Please find below the densities of states near the Fermi level of 10 crystals that contain oxygen, which I calculated with rVV10 in VASP 6.6.1. Unlike the other columns, the mean atomic mass is taken from the formula rather than from the calculations.

| crystal | structure | mean atomic mass (u) | DOS within 0.2 eV of the Fermi level (states/eV per atom) |
|---|---|---|---|
| TaWO4 | P-6m2 | 71.46 | 0.505 |
| ZrNbPb2O6 | P4mm | 69.45 | 0.489 |
| ScAuO2 | P4/mmm | 68.48 | 0.610 |
| IrWO5 | I4mm | 65.15 | 0.699 |
| ZnCd3O4 | I4mm | 58.33 | 0.111 |
| ReMoO6 | Amm2 | 47.27 | 0.202 |
| SrCaHfAlO6 | F-43m | 42.92 | 0.454 |
| ZnCuO2 | Pmma | 40.23 | 0.362 |
| CuO | P4/nmm | 39.77 | 0.515 |
| TiCrCl2O2 | Pmm2 | 33.79 | 0.588 |

There is no evident connection between the density of states near the Fermi level and the mean atomic mass among these crystals.